Elastic constant C44, elastic constant C33, shear modulus and density in crystals that contain zirconium

The elastic constant C44, elastic constant C33, shear modulus and density of 18 crystals that contain zirconium follow. They were calculated with LAMMPS 22 Jul 2025, using rigid-ion Morse.

| crystal | C44 (GPa) | C33 (GPa) | shear modulus (GPa) | density (g/cm³) |
|---|---|---|---|---|
| Ba3Zr2SnO9 (P-3m1) | 107.8 | 286.7 | 98.56 | 6.5 |
| Ba3Zr2SnO9 (P4/mmm) | 87.1 | 333.6 | 100.95 | 6.5 |
| BaSrZrSnO6 (P4/mmm) | 82.5 | 326.3 | 97.45 | 6.2 |
| Ba3Zr2TiO9 (P4/mmm) | 94.2 | 328.8 | 102.40 | 6.1 |
| Ba3ZrTi2O9 (P-3m1) | 80.6 | 316.8 | 89.27 | 6.1 |
| ZrZnO3 (R3c) | 111.4 | 283.6 | 98.85 | 5.9 |
| Zr2FeCuO6 (R3) | 63.6 | 217.1 | 73.16 | 5.8 |
| ZrMn2GeO6 (R3) | 105.4 | 291.2 | 96.77 | 5.5 |
| ZrSiGeSnO8 (I-4m2) | 43.1 | 379.8 | 71.84 | 5.3 |
| ZrO2 (rutile) | 119.2 | 484.2 | 115.39 | 5.3 |
| BaCaZr2O6 (P4/mmm) | 65.7 | 400.6 | 97.54 | 5.3 |
| Sr3ZrTi2O9 (P4/mmm) | 99.7 | 312.7 | 101.43 | 5.1 |
| ZrTiMn2O6 (R3) | 51.1 | 192.1 | 66.47 | 4.9 |
| Ca2ZrSnO6 (P4/mmm) | 70.6 | 378.2 | 95.23 | 4.7 |
| Sc4Zr3O12 (R-3) | 141.5 | 284.3 | 110.96 | 4.7 |
| ZrTiO4 (I-4m2) | 52.7 | 245.3 | 76.79 | 4.4 |
| Mg2ZrTiO6 (R3) | 53.7 | 225.8 | 70.96 | 4.2 |
| Ca3ZrTi2O9 (P4/mmm) | 90.6 | 348.6 | 103.79 | 4.0 |

In most cases a higher elastic constant C44 goes with a higher shear modulus. This is a tendency, not a law. An exception: Ba3Zr2SnO9 (P-3m1) has a higher elastic constant C44 than Ca3ZrTi2O9 (107.8 GPa against 90.6 GPa). Its shear modulus is lower all the same (98.56 GPa against 103.79 GPa). ZrMn2GeO6 is also an exception. Its elastic constant C44 is higher than that of Ba3Zr2SnO9 (P4/mmm), 105.4 GPa against 87.1 GPa. Yet its shear modulus is lower: 96.77 GPa against 100.95 GPa. Sc4Zr3O12 has the highest elastic constant C44 in the table, 141.5 GPa. ZrSiGeSnO8 has the lowest elastic constant C44, 43.1 GPa.